Calculated elastic constant C44, mean nearest-neighbour distance and density of states near the Fermi level for crystals of space group R-3m that contain copper

All values in this table were calculated with PBEsol, using the unnamed code. It covers the elastic constant C44, mean nearest-neighbour distance and density of states near the Fermi level of 7 crystals of space group R-3m that contain copper.

\begin{tabular}{lrrr}
\hline
crystal & C44 (GPa) & mean nearest-neighbour distance (Å) & DOS within 0.2 eV of the Fermi level (states/eV per atom) \\
\hline
InCu3O2 & 4.5 & 1.94 & 0.076 \\
CuAgSn & 14.7 & 2.58 & 0.306 \\
InCu2N & 29.7 & 2.24 & 0.499 \\
CuMo & 72.8 & 2.64 & 0.722 \\
Ti3Co4Cu & 37.6 & 2.43 & 0.774 \\
CuPdO2 & 36.3 & 1.95 & 0.801 \\
TiCu & 38.9 & 2.66 & 1.107 \\
\hline
\end{tabular}

As a rule, where the density of states near the Fermi level was higher, the elastic constant C44 was higher too. Against the tendency, CuPdO2 shows a higher density of states near the Fermi level than CuMo (0.801 states/eV per atom vs. 0.722 states/eV per atom), while its elastic constant C44 is lower (36.3 GPa vs. 72.8 GPa). Of all entries, CuMo had the highest elastic constant C44 (72.8 GPa) and InCu3O2 the lowest (4.5 GPa).